Formation energy, volume per atom and density of crystals that contain iron

Using PBEsol in GPAW, we calculated the formation energy, volume per atom and density of 8 crystals that contain iron, and the results are listed below. The column for mean atomic mass is taken from the formula of each crystal, not from the calculations.

| crystal | structure | formation energy (eV/atom) | mean atomic mass (u) | volume per atom (Å³) | density (g/cm³) |
|---|---|---|---|---|---|
| FePd2Pt | F-43m | -0.008 | 115.9 | 14.336 | 13.43 |
| ZnFe3C | Pm-3m | -0.020 | 49.0 | 10.457 | 7.78 |
| Fe3GeC | Pm-3m | -0.044 | 50.4 | 10.196 | 8.21 |
| FeHSe2 | Pnma | -0.175 | 53.7 | 14.239 | 6.26 |
| MnFePt6 | P4/mmm | -0.237 | 160.2 | 14.498 | 18.34 |
| SrFe2As2 | I4/mmm | -0.574 | 69.8 | 17.512 | 6.62 |
| FeS2 | Pnnm | -0.717 | 40.0 | 13.109 | 5.07 |
| Cs4LiFeBr8 | P4/mmm | -1.416 | 88.1 | 42.590 | 3.44 |

In most cases, the crystals with a higher density also show a higher formation energy. Exceptions exist. Take MnFePt6: its density, 18.34 g/cm³, is higher than that of ZnFe3C, 7.78 g/cm³. Yet its formation energy, -0.237 eV/atom, is lower than that of ZnFe3C, -0.020 eV/atom. Of all entries, FePd2Pt has the highest formation energy at -0.008 eV/atom, and Cs4LiFeBr8 has the lowest formation energy at -1.416 eV/atom.